### Young's modulus and elastic constant C33 of crystals that contain sodium

I calculated the Young's modulus and elastic constant C33 of 10 crystals that contain sodium with PBEsol, using VASP 6.6.1, and collected the results in the table below.

| crystal | structure | Young's modulus (GPa) | C33 (GPa) |
|---|---|---|---|
| NaTaO3 | P4/mbm | 273.1 | 492.95 |
| Na2MoSnO6 | R-3 | 128.0 | 221.61 |
| NaRhO2 | R-3m | 179.1 | 163.09 |
| NaLaO2 | R-3m | 91.0 | 76.70 |
| NaAsSe2 | R-3m | 68.9 | 66.17 |
| BaNaVF6 | P312 | 50.5 | 65.73 |
| KNaH2 | P4/mmm | 33.0 | 38.05 |
| Na2Zn2SeC | P4mm | 50.7 | 34.51 |
| NaNO3 | R-3c | 35.8 | 31.79 |
| NaSr2SiI | P4mm | 17.4 | 25.67 |

On the whole, a higher elastic constant C33 goes with a higher Young's modulus in this table. Compare Na2MoSnO6 with NaRhO2. With 221.61 GPa against 163.09 GPa, Na2MoSnO6 has a higher elastic constant C33, yet its Young's modulus of 128.0 GPa is lower than the 179.1 GPa of NaRhO2. The Young's modulus is highest for NaTaO3, at 273.1 GPa, and lowest for NaSr2SiI, at 17.4 GPa. I split the table into the 5 crystals that contain oxygen and the others. The mean Young's modulus is 141.4 GPa for the first group and 44.1 GPa for the second.